### Densities of states near the Fermi level, crystals of four elements

This table gives 7 crystals of four elements with their densities of states near the Fermi level, calculated in GPAW with r2SCAN+D3(BJ). The mean atomic mass is fixed by the formula and is not a result of the runs.

```
crystal,structure,DOS within 0.2 eV of the Fermi level (states/eV per atom),mean atomic mass (u)
InB2PN2,P3m1,0.12,33
InB2SbN2,P3m1,0.12,48
ZnCuSn2O4,P4mm,0.21,54
NbSn2SeS5,P3m1,0.27,63
Hg2GeSnO5,P3m1,0.15,75
WSnTeS3,P3m1,0.54,88
TaPt2Se4S2,P3m1,0.26,106
```

- A higher mean atomic mass generally goes with a higher density of states near the Fermi level here, though not in every case.
- Hg2GeSnO5 and ZnCuSn2O4 go against this: Hg2GeSnO5 has the higher mean atomic mass (75 u against 54 u) but the lower density of states near the Fermi level (0.15 states/eV per atom against 0.21 states/eV per atom).
- The 3 crystals that contain sulfur have a mean density of states near the Fermi level of 0.36 states/eV per atom, the rest 0.15 states/eV per atom.